Using PBEsol in CP2K 2026.2, we obtain the electron affinity and minimum direct gap of 14 films that contain oxygen. The table below lists the results. A relaxation with HSE06 provides the crystal structures used here.

\begin{tabular}{lrrrr}
\hline
crystal & crystal structure & film & electron affinity (eV) & minimum direct gap (eV) \\
\hline
Ca2Ge3O8(110) & C2/m & 5.1 Å & 3.9 & 3.195 \\
LaTaO4(110) & Cmc2\_1 & 11.4 Å & 1.7 & 4.082 \\
HfO2(010) & Pnma & 9.9 Å & 3.6 & 3.988 \\
Ba2Sn3O8(110) & C2/m & 17.1 Å & 3.0 & 2.040 \\
TeO2(100) & P2\_12\_12\_1 & 6.4 Å & 3.8 & 2.568 \\
Mg2V2O7(110) & C2/m & 15.1 Å & 4.7 & 2.851 \\
Ba3MoO6(010) & C2/m & 6.0 Å & 1.8 & 2.661 \\
SrZnO2(010) & Pnma & 6.6 Å & 3.3 & 1.771 \\
LaNbO4(110) & C2/c & 9.8 Å & 1.2 & 4.082 \\
NbGaO4(001) & P2/c & 12.4 Å & 4.3 & 2.660 \\
Ba2Cu2O3(100) & C2/m & 12.9 Å & 1.7 & 1.951 \\
MgGeO3(10-11) & R-3 & 12.3 Å & 3.4 & 2.551 \\
Sc6TeO12(10-11) & R-3 & 11.8 Å & 3.2 & 3.002 \\
Sr3SiO(100) & Pnma & 10.6 Å & 1.4 & 0.266 \\
\hline
\end{tabular}

Comparing the electron affinity with the minimum direct gap, we see no consistent pattern in this table.